Calculations with SCAN in VASP yield the band gap and effective electron mass of the 6 crystals of three elements in the table. The geometries come from an earlier relaxation with PBEsol. Only the mean atomic mass is taken directly from the formula.

```
crystal   structure  band gap (eV)  mean atomic mass (u)  electron mass (mₑ)
Cs3RbH4       Pm-3m          2.054                  61.0                 0.5
Y5InN6         C2/m          1.304                  53.6                 0.3
La2Zr2O7      Fd-3m          4.417                  52.0                 1.0
Si2PbN4      P2_1/m          1.191                  45.6                 0.4
ZnCr2O4      spinel          2.225                  33.3                 1.1
ScAlN2         R-3m          0.877                  25.0                 0.4
```

A larger effective electron mass mostly goes with a larger band gap. The tendency does not hold for ScAlN2 and Y5InN6: the effective electron mass of ScAlN2 is larger (0.4 mₑ against 0.3 mₑ), but its band gap, 0.877 eV, is smaller than that of Y5InN6, 1.304 eV. No crystal in the table exceeds the band gap of La2Zr2O7 (4.417 eV), and none falls below that of ScAlN2 (0.877 eV).